For 7 crystals of three elements I calculated the maximum zone-centre phonon frequency without LO shift, minimum optical phonon frequency and volume per atom with PET-MAD-S 1.6, using UPET, and collected the results in the table below.

```
crystal       structure  max. phonon at Γ, no LO shift (cm⁻¹)  min. optical phonon at Γ (cm⁻¹)  volume per atom (Å³)
Ti3Nb2Al3      P6_3/mcm                                 386.6                               53                 17.43
GaCuO2         P6_3/mmc                                 757.3                               56                 10.90
AlCd2Ag           F-43m                                 164.2                               68                 19.22
ZrSnS4            P-4m2                                 381.9                               68                 22.05
TiTa2N3          I4/mmm                                 653.5                               78                 10.40
MgAuSb     half-Heusler                                 193.2                              127                 22.71
SiGe2C            P-4m2                                 585.7                              145                 16.34
```

- As a rough rule, crystals with a higher maximum zone-centre phonon frequency without LO shift here tend to have a smaller volume per atom, though not in every case.
- Compare GaCuO2 with TiTa2N3. Although GaCuO2 has the higher maximum zone-centre phonon frequency without LO shift, 757.3 cm⁻¹ against 653.5 cm⁻¹, its volume per atom of 10.90 Å³ is larger than that of TiTa2N3, 10.40 Å³.
- The largest volume per atom in the table belongs to MgAuSb (22.71 Å³). The smallest belongs to TiTa2N3 (10.40 Å³).